Below you'll find volume per atom and band gap for 8 crystals of space group R-3m that contain arsenic. These are calculated values (r2SCAN, run in VASP 6.6.1). The mean atomic mass is taken from the formula, not from any of the calculations.

```json
[
  {"crystal": "NaTaAs2", "volume per atom (Å³)": 21.027, "mean atomic mass (u)": 88, "band gap (eV)": 0.00},
  {"crystal": "In4AsP3", "volume per atom (Å³)": 21.308, "mean atomic mass (u)": 78, "band gap (eV)": 0.00},
  {"crystal": "Na3Ag3As2", "volume per atom (Å³)": 23.130, "mean atomic mass (u)": 68, "band gap (eV)": 0.54},
  {"crystal": "Zn6Sb3As", "volume per atom (Å³)": 23.457, "mean atomic mass (u)": 83, "band gap (eV)": 0.00},
  {"crystal": "Mg6SbAs3", "volume per atom (Å³)": 24.570, "mean atomic mass (u)": 49, "band gap (eV)": 0.16},
  {"crystal": "CdSn2As2", "volume per atom (Å³)": 24.666, "mean atomic mass (u)": 100, "band gap (eV)": 0.00},
  {"crystal": "K3Ag3As2", "volume per atom (Å³)": 27.645, "mean atomic mass (u)": 74, "band gap (eV)": 1.39},
  {"crystal": "Rb3Ag3As2", "volume per atom (Å³)": 30.141, "mean atomic mass (u)": 91, "band gap (eV)": 1.63}
]
```

Crystals with a larger band gap mostly have a larger volume per atom as well, though not in every case. It doesn't hold for Na3Ag3As2 and CdSn2As2. With 0.54 eV against 0.00 eV, Na3Ag3As2 has the larger band gap of the two, yet its volume per atom (23.130 Å³) is smaller than that of CdSn2As2 (24.666 Å³). For Na3Ag3As2 0.54 eV, K3Ag3As2 1.39 eV, Rb3Ag3As2 1.63 eV, where only one element is replaced by the next one down its group, the band gap increases steadily. The mean band gap is 1.19 eV among the 3 crystals that contain silver and 0.03 eV among the remaining ones.